For 6 crystals of two elements, the effective electron mass, effective hole mass, minimum direct gap and mean nearest-neighbour distance were calculated with r2SCAN in VASP. The results are given in the following table.

```
crystal             electron mass (mₑ)  hole mass (mₑ)  minimum direct gap (eV)  mean nearest-neighbour distance (Å)
CdTe (zinc blende)                0.09           0.206                     1.16                                 2.84
Ga7Te10 (R32)                     0.75           2.088                     1.19                                 2.61
TlF (CsCl type)                   0.23           0.245                     2.20                                 2.91
Ga2Se3 (Cc)                       0.18           0.405                     1.60                                 2.39
Sr2Sn (Pnma)                      0.22           0.338                     0.51                                 3.38
TiO2 (Pbca)                       1.36           1.503                     2.68                                 1.89
```

The data indicate that minimum direct gap and mean nearest-neighbour distance tend to move in opposite directions. A larger minimum direct gap is mostly accompanied by a smaller mean nearest-neighbour distance. One exception is TlF, compared with Ga7Te10. Although the minimum direct gap of TlF is larger (2.20 eV against 1.19 eV), its mean nearest-neighbour distance (2.91 Å) is larger than that of Ga7Te10 (2.61 Å). At 3.38 Å, the mean nearest-neighbour distance of Sr2Sn is the largest in this set. That of TiO2, at 1.89 Å, is the smallest.